Results for crystals of space group Cmm2 that contain molybdenum: density and lattice parameter a

We calculated the density and lattice parameter a of 7 crystals of space group Cmm2 that contain molybdenum with PET-MAD-S 1.6, using UPET, and collect the results here.

<table>
<tr><th>crystal</th><th>density (g/cm³)</th><th>a (Å)</th></tr>
<tr><td>NbW2Mo3</td><td>12.788</td><td>3.177</td></tr>
<tr><td>NbWMo2</td><td>11.904</td><td>3.181</td></tr>
<tr><td>NbW2Mo</td><td>14.097</td><td>3.185</td></tr>
<tr><td>Nb2WMo</td><td>11.392</td><td>3.200</td></tr>
<tr><td>V2MoO8</td><td>3.688</td><td>3.618</td></tr>
<tr><td>Nb2MoO8</td><td>4.407</td><td>3.778</td></tr>
<tr><td>Ta2MoO8</td><td>6.396</td><td>3.797</td></tr>
</table>

Of all the crystals listed, Ta2MoO8 has the largest lattice parameter a (3.797 Å) and NbW2Mo3 the smallest (3.177 Å). On the whole, a larger lattice parameter a goes with a lower density, but not in every case. Compare Ta2MoO8 and V2MoO8. The lattice parameter a is larger for Ta2MoO8 (3.797 Å against 3.618 Å), but the density of Ta2MoO8 is higher (6.396 g/cm³ against 3.688 g/cm³), contrary to the trend. Crystals that contain oxygen, 3 in this table, average 3.731 Å in lattice parameter a, while the others average 3.186 Å. Along V2MoO8 3.618 Å, Nb2MoO8 3.778 Å, Ta2MoO8 3.797 Å, where one element moves down its group and the rest stays the same, the lattice parameter a goes up at every step.